# Crystals of space group R3m that contain nitrogen: shear modulus and longitudinal speed of sound

The values in the table come from MACE-MPA-0 calculations in MACE and give the shear modulus and longitudinal speed of sound of 14 crystals of space group R3m that contain nitrogen.

```
crystal     shear modulus (GPa)  longitudinal speed of sound (km/s)
In5As4N                      20                                 3.9
In5AsP3N                     27                                 4.6
Ga5As2P2N                    30                                 4.9
ZrHfNO                       70                                 5.6
AlFe3N4                      48                                 5.9
ZrHf2Cr2N5                  114                                 6.2
Zr2Hf3CN4                   150                                 6.5
MgGeN2                       64                                 7.1
Al5AsP3N                     33                                 7.1
Al5P4N                       40                                 8.0
ScAlGa2N4                   117                                 8.1
Y2Sc2AlN5                   118                                 8.3
Ti3Nb2C2N3                  158                                 8.9
Ti4VCN4                     158                                 9.2
```

The mean shear modulus is 155 GPa among the 3 crystals that contain carbon and 62 GPa among the others. In most cases, a crystal with a higher shear modulus also has a higher longitudinal speed of sound. ZrHfNO and Al5AsP3N go against this tendency: ZrHfNO has the higher shear modulus (70 GPa against 33 GPa), yet its longitudinal speed of sound is lower (5.6 km/s against 7.1 km/s).